### Band gaps of crystals that contain calcium

For 16 crystals that contain calcium, the table reports the band gaps. These are calculated values: VASP 6.6.1 was used with rev-vdW-DF2 throughout. All crystal structures in this set come from an earlier relaxation with PBE. The mean atomic mass in the table is not a result of the calculations. It follows directly from the chemical formula.

| crystal | structure | mean atomic mass (u) | band gap (eV) |
|---|---|---|---|
| Ca2TaInO6 | P4/mmm | 47.19 | 1.20 |
| SrCaTi2O6 | Pmm2 | 31.94 | 2.01 |
| CaZr2PbO6 | P4/mmm | 52.57 | 2.81 |
| CaCuP | P6_3/mmc | 44.87 | 0.00 |
| CaHfPN | R3m | 65.89 | 0.00 |
| CaSn2PbO6 | P4/mmm | 58.07 | 1.19 |
| Ca2LuTaO6 | P4/mmm | 53.21 | 1.49 |
| Ca2Mg2CdCuS6 | P31m | 41.42 | 0.00 |
| CaTi2PbO6 | P4/mmm | 43.90 | 1.86 |
| CaMgCdS3 | P-62m | 45.50 | 1.52 |
| Ca2N | R-3m | 31.39 | 0.00 |
| Ca2TaAlO6 | P4/mmm | 38.41 | 1.74 |
| Ca2TaTlO6 | P4/mmm | 56.15 | 0.00 |
| SrCaHf2O6 | Pmm2 | 58.07 | 3.70 |
| Ca2ScTaO6 | P4/mmm | 40.21 | 2.01 |
| CaMgCuS3 | P-62m | 37.35 | 0.00 |

Knowing the band gap of a crystal in this set does not tell you much about its mean atomic mass. Averaged over the 10 crystals that contain oxygen, the band gap is 1.80 eV. For the remaining crystals the mean is 0.25 eV. The calculations say nothing about whether all of these crystals can be made, and a few of them exist only on paper.